Computed values: minimum direct gap, volume per atom and density of crystals of three elements

SIESTA 5.4.2 was used with PBE+D3(BJ) to calculate the minimum direct gap, volume per atom and density of 12 crystals of three elements. The table gives the results. The mean atomic mass was worked out from the formula. The calculations did not produce it.

| crystal | structure | mean atomic mass (u) | minimum direct gap (eV) | volume per atom (Å³) | density (g/cm³) |
|---|---|---|---|---|---|
| CaSnO3 | R-3 | 41.36 | 3.04 | 13.687 | 5.017 |
| Al3As2N | I-4m2 | 40.80 | 0.30 | 17.878 | 3.789 |
| Li2SnF6 | P-31m | 27.40 | 4.63 | 10.941 | 4.158 |
| LiAgSe | P4/nmm | 64.59 | 1.01 | 17.428 | 6.154 |
| CaCd2P2 | P-3m1 | 65.37 | 1.06 | 21.773 | 4.986 |
| LiBO2 | I-42d | 12.44 | 7.50 | 7.184 | 2.875 |
| LiCuBr2 | P-4m2 | 57.57 | 2.03 | 21.753 | 4.395 |
| AlAgTe2 | I-42d | 97.51 | 1.35 | 30.561 | 5.298 |
| MgGeN2 | Pna2_1 | 31.24 | 2.62 | 12.033 | 4.311 |
| Ga2CdTe4 | I-4 | 108.89 | 1.12 | 32.164 | 5.622 |
| CaLi4N2 | I4_1/amd | 13.69 | 1.60 | 12.655 | 1.797 |
| MgCdTe2 | P-4m2 | 97.98 | 1.61 | 34.375 | 4.733 |

For LiAgSe, the density is 6.154 g/cm³. No other crystal here reaches that. At the other end stands CaLi4N2, with 1.797 g/cm³. Where the mean atomic mass is higher, the density is mostly higher too.

Check MgCdTe2 and LiAgSe for yourself. MgCdTe2 has the higher mean atomic mass (97.98 u, against 64.59 u for LiAgSe), yet its density (4.733 g/cm³) is lower than that of LiAgSe (6.154 g/cm³). The atoms of MgCdTe2 are heavier than those of LiAgSe. MgCdTe2 is still less dense. The reason is space. Its volume per atom is 34.375 Å³, while that of LiAgSe is 17.428 Å³. Density is mass per atom over volume per atom, so the larger volume wins. The crystals that contain nitrogen number 3. They have a mean density of 3.299 g/cm³. For the rest it is 4.804 g/cm³.